Calculated outward shift of the neighbours, defect formation energy and maximum shift of a host atom of point defects in crystals that contain aluminium

The table lists the outward shift of the neighbours, defect formation energy and maximum shift of a host atom of 13 point defects in crystals that contain aluminium, calculated with PBEsol in VASP.

```
crystal    crystal structure                                             defect  mean outward shift of neighbours (Å)  defect formation energy (eV)  max. shift of a host atom (Å)
Al5GaAs6                Pmm2  Ga-on-Al antisite (site 3 of 3), cell of 24 atoms                                   0.0                           0.3                           0.00
YAlO3                   Imma          O vacancy (5-fold site), cell of 39 atoms                                   0.0                           6.6                           0.04
Al2Ru                   Fddd                       Ru vacancy, cell of 23 atoms                                   0.0                           1.5                           0.07
Sc3AlN4                 P2/m          N vacancy (site 6 of 6), cell of 31 atoms                                   0.1                           3.9                           0.07
MgAl2            cubic Laves                       Mg vacancy, cell of 47 atoms                                   0.0                           1.4                           0.07
MnAl2Mo3                P4mm                       Mn vacancy, cell of 23 atoms                                   0.0                           2.3                           0.08
Sc3Al2N5                C2/m  Al-on-Sc antisite (site 1 of 2), cell of 30 atoms                                  −0.1                           1.6                           0.08
MgZnAl4O8              F-43m                Zn-on-Al antisite, cell of 28 atoms                                   0.1                           6.0                           0.12
Al8C3N4                 R-3m          N vacancy (site 2 of 2), cell of 44 atoms                                   0.1                           4.3                           0.17
Y3AlGaN5                  Cm          Y vacancy (site 1 of 3), cell of 29 atoms                                   0.1                           7.9                           0.21
Al2SbAs                P-4m2                Al-on-As antisite, cell of 32 atoms                                   0.1                           3.0                           0.23
GaAlN2                    Cm         Ga vacancy (site 2 of 3), cell of 23 atoms                                   0.2                           7.7                           0.24
AlGaPN                  P3m1                 Ga-on-N antisite, cell of 36 atoms                                   0.3                           2.9                           0.32
```

Across the table, a larger outward shift of the neighbours and a larger maximum shift of a host atom generally occur together. The trend does not hold for the Ga-on-Al antisite in Al5GaAs6 and the Al-on-Sc antisite in Sc3Al2N5, among others: the Ga-on-Al antisite in Al5GaAs6 has the larger outward shift of the neighbours of the two (0.0 Å against −0.1 Å) but a smaller maximum shift of a host atom (0.00 Å against 0.08 Å).

The comparison of the N vacancy in Sc3AlN4 with the Mn vacancy in MnAl2Mo3 also runs against the tendency. The N vacancy in Sc3AlN4 has a larger outward shift of the neighbours, 0.1 Å compared with 0.0 Å, while its maximum shift of a host atom, 0.07 Å, is smaller than that of the Mn vacancy in MnAl2Mo3, 0.08 Å. The largest maximum shift of a host atom in the table belongs to the Ga-on-N antisite in AlGaPN (0.32 Å), the smallest maximum shift of a host atom to the Ga-on-Al antisite in Al5GaAs6 (0.00 Å).